# Table of net spin moment per atom and work function for films with (0001) faces

Here you'll find 7 films with (0001) faces. For each, the net spin moment per atom and work function were calculated with PBE in GPAW. All geometries were relaxed with PBEsol first, and the values here were calculated on those.

| crystal | crystal structure | film | net moment per atom (μB) | work function (eV) |
|---|---|---|---|---|
| Co(0001) | hcp | 5.9 Å | 1.69 | 3.749 |
| Fe3Ge(0001) | P6_3/mmc | 4.2 Å | 1.69 | 4.331 |
| Mn3Sn(0001) | P6_3/mmc | 4.2 Å | 2.07 | 4.386 |
| LiFe6Ge4(0001) | R-3m | 12.7 Å | 0.92 | 4.680 |
| CoPd(0001) | – | 8 Å, Pd at the surface | 0.94 | 5.008 |
| NiPt2(0001) | – | 13 Å, Pt at the surface | 0.47 | 5.358 |
| CoIr(0001) | – | 8 Å, Ir at the surface | 0.93 | 5.374 |

On the whole, a larger net spin moment per atom goes along with a smaller work function in this table. Not every pair fits. The net spin moment per atom of Mn3Sn(0001) is larger than that of Co(0001) (2.07 μB against 1.69 μB), and still the work function of Mn3Sn(0001) is larger (4.386 eV against 3.749 eV). Among these, Mn3Sn(0001) has the largest net spin moment per atom (2.07 μB) and NiPt2(0001) has the smallest net spin moment per atom (0.47 μB).